For 11 crystals of space group P2/m, the mean nearest-neighbour distance, density of states near the Fermi level and Fermi velocity given here were computed with PBE, using GPAW 26.7.0. Mean atomic masses are listed for reference. They follow from the formulas rather than from the calculations.

```
crystal  mean atomic mass (u)  mean nearest-neighbour distance (Å)  DOS within 0.2 eV of the Fermi level (states/eV per atom)  mean Fermi velocity (×10⁵ m/s)
TaNbRe2                 161.6                                 2.75                                                       0.56                            6.25
TaWMo2                  139.2                                 2.76                                                       0.42                            7.31
Ta2VMn                  116.9                                 2.63                                                       1.00                            3.69
NiPtRu2                 114.0                                 2.67                                                       1.56                            3.00
Ni3Pt                    92.8                                 2.50                                                       1.37                            2.85
Fe2NiPt                  91.4                                 2.60                                                       0.88                            3.12
CoCu2Ag                  73.5                                 2.62                                                       0.85                            2.94
Ti2RuMo                  73.2                                 2.61                                                       1.10                            3.55
Ti2MnMo                  61.7                                 2.57                                                       1.22                            3.29
MnFe2Ni                  56.3                                 2.47                                                       1.52                            2.25
Ti2SiGe                  49.1                                 2.62                                                       0.60                            3.36
```

As a rule, though with exceptions, a crystal whose Fermi velocity is higher has a lower density of states near the Fermi level. Compare Ti2RuMo with CoCu2Ag. The former has the higher Fermi velocity, 3.55 ×10⁵ m/s against 2.94 ×10⁵ m/s, but its density of states near the Fermi level is higher, 1.10 states/eV per atom against 0.85 states/eV per atom. A mean density of states near the Fermi level of 1.33 states/eV per atom is found for the 4 crystals that contain nickel, compared with 0.82 states/eV per atom for all other entries.